Computed maximum gap near the Fermi level and defect formation energy for hydrogen interstitials in crystals that contain oxygen

Below are calculated values for 7 hydrogen interstitials in crystals that contain oxygen. The table gives the maximum gap near the Fermi level and defect formation energy, computed with PBE in ABINIT.

| crystal | crystal structure | defect | max. gap near the Fermi level (eV) | defect formation energy (eV) |
|---|---|---|---|---|
| Mg2Al3GaO8 | C2/m | H interstitial, cell of 29 atoms | 3.05 | 3.13 |
| NaHO | P2_1/m | H interstitial, cell of 25 atoms | 2.27 | 2.33 |
| In2SiGeO7 | Cm | H interstitial, cell of 34 atoms | 2.17 | 0.58 |
| Ga2O3 | C2/m | H interstitial, cell of 31 atoms | 1.90 | 1.12 |
| Ga2CdO4 | spinel | H interstitial, cell of 29 atoms | 1.48 | 1.38 |
| SiO2 | rutile | H interstitial, cell of 49 atoms | 5.06 | 5.18 |
| ZrO2 | P2_1/c | H interstitial, cell of 25 atoms | 3.61 | 1.99 |

Crystals with a higher defect formation energy mostly have a larger maximum gap near the Fermi level as well. The H interstitial in Ga2CdO4 and the H interstitial in In2SiGeO7 go against this. The H interstitial in Ga2CdO4 has a higher defect formation energy (1.38 eV against 0.58 eV), yet its maximum gap near the Fermi level is smaller (1.48 eV against 2.17 eV). The 3 crystals that contain gallium have a mean maximum gap near the Fermi level of 2.14 eV. The others have a mean of 3.28 eV.

The defect energies are for neutral defects. Atoms are exchanged with the pure elements.